## Lead-doped crystals, distance to the site's neighbours, substitution energy and change in volume per atom

For 12 lead-doped crystals I computed the distance to the site's neighbours, substitution energy and change in volume per atom using PBE as implemented in Quantum ESPRESSO. The values are collected below.

```
crystal  crystal structure                      defect  mean distance to neighbours (Å)  substitution energy (eV)  change in volume (%)
InCuSeS               P3m1  Pb-doped, cell of 36 atoms                           2.9047                       0.2                   1.1
Ga2InN3               P3m1  Pb-doped, cell of 36 atoms                           2.2355                       2.2                   1.4
GaInP2                P3m1  Pb-doped, cell of 36 atoms                           2.6680                       1.5                   1.6
Ti2AlN            P6_3/mmc  Pb-doped, cell of 32 atoms                           2.9534                       1.1                   1.6
GaIn2P3               P3m1  Pb-doped, cell of 24 atoms                           2.6877                       1.4                   2.3
AlOs2W             Heusler  Pb-doped, cell of 32 atoms                           2.7622                       4.7                   2.3
Al3CuPt              P-3m1  Pb-doped, cell of 30 atoms                           2.9349                       2.6                   2.8
GaP            zinc blende  Pb-doped, cell of 32 atoms                           2.6744                       2.3                   3.1
InAgS2               I-42d  Pb-doped, cell of 32 atoms                           2.8460                       0.6                   3.6
GaAgSe2              I-42d  Pb-doped, cell of 32 atoms                           2.9389                       0.8                   3.7
LiScSn        half-Heusler  Pb-doped, cell of 24 atoms                           3.0051                       1.3                   4.7
ScAlN2                C2/m  Pb-doped, cell of 24 atoms                           2.3902                       6.1                   7.9
```

The change in volume per atom ranges from 1.1 % for Pb-doped InCuSeS to 7.9 % for Pb-doped ScAlN2. The substitution energy and the change in volume per atom appear unrelated here. For the 5 entries that contain indium, the mean change in volume per atom comes to 2.0 %, compared with 3.7 % for all others.

I treat the defects as neutral and give their energies for atoms exchanged with the pure elements.